The table below lists the bulk modulus and density of 12 crystals that contain ruthenium, all calculated with PET-MAD-S 1.6 in UPET.

\begin{tabular}{lrrr}
\hline
crystal & structure & bulk modulus (GPa) & density (g/cm³) \\
\hline
Pt4Ru & I4/mmm & 232.2 & 19.6 \\
Pt3Ru7 & Amm2 & 284.0 & 15.3 \\
Ta2NbRu3 & P4/mmm & 194.6 & 13.2 \\
TiRu2W & P4/mmm & 213.9 & 12.3 \\
TaNb2Ru9 & P4/mmm & 240.2 & 12.1 \\
Ru2SiGe & R-3m & 214.7 & 9.7 \\
TiRu2 & I4\_1/amd & 207.7 & 9.7 \\
VRuGe & P-6m2 & 195.6 & 8.9 \\
TiAl5Ru6 & Cmmm & 198.5 & 8.1 \\
Al2CoRu & P4/mmm & 202.5 & 7.2 \\
AlCuRu & half-Heusler & 153.1 & 7.1 \\
ZnRuP2 & R3m & 97.2 & 5.1 \\
\hline
\end{tabular}

In most cases, a crystal with a higher density also has a higher bulk modulus. Against this trend, Ta2NbRu3 has a higher density than Ru2SiGe (13.2 g/cm³ and 9.7 g/cm³), but a bulk modulus that is lower, 194.6 GPa as opposed to 214.7 GPa. Of all the entries, Pt3Ru7 reaches the highest bulk modulus and ZnRuP2 the lowest bulk modulus, at 284.0 GPa and 97.2 GPa respectively.